This table holds calculated values of the outward shift of the neighbours and defect formation energy for 9 point defects in crystals that contain ruthenium, obtained with PET-MAD-S 1.6 in UPET 0.3.1.

| crystal | crystal structure | defect | mean outward shift of neighbours (Å) | defect formation energy (eV) |
|---|---|---|---|---|
| TiRu | CsCl type | Ru-on-Ti antisite, cell of 32 atoms | 0.035 | 4.216 |
| BaRu2As2 | I4/mmm | Ru-on-As antisite, cell of 25 atoms | -0.161 | 4.080 |
| Al3CoRhRu | Amm2 | Al vacancy (next to 2 Co, 4 Rh and 2 Ru), cell of 23 atoms | -0.014 | 3.939 |
| Al2RhRu | Pm | Rh vacancy (site 1 of 3), cell of 23 atoms | -0.030 | 2.752 |
| Al7AgPt5Ru2 | R3m | Ru vacancy (site 1 of 2), cell of 44 atoms | 0.009 | 1.470 |
| Ga3Ru | P4_2/mnm | Ga vacancy (2-fold site), cell of 31 atoms | 0.111 | 1.295 |
| Nb3Ru | P4/mmm | Ru-on-Nb antisite (next to 4 Nb and 4 Ru), cell of 32 atoms | -0.005 | 0.229 |
| RuMoN2 | P6_3/mmc | N vacancy, cell of 31 atoms | -0.052 | 0.186 |
| TaRuN | P4/nmm | Ta-on-Ru antisite, cell of 24 atoms | -0.053 | -1.487 |

Comparing the defect formation energy with the outward shift of the neighbours, we see no consistent pattern in this table. The defect formation energy ranges from -1.487 eV for the Ta-on-Ru antisite in TaRuN to 4.216 eV for the Ru-on-Ti antisite in TiRu. The energies given are for neutral defects whose atoms are exchanged with the pure elements.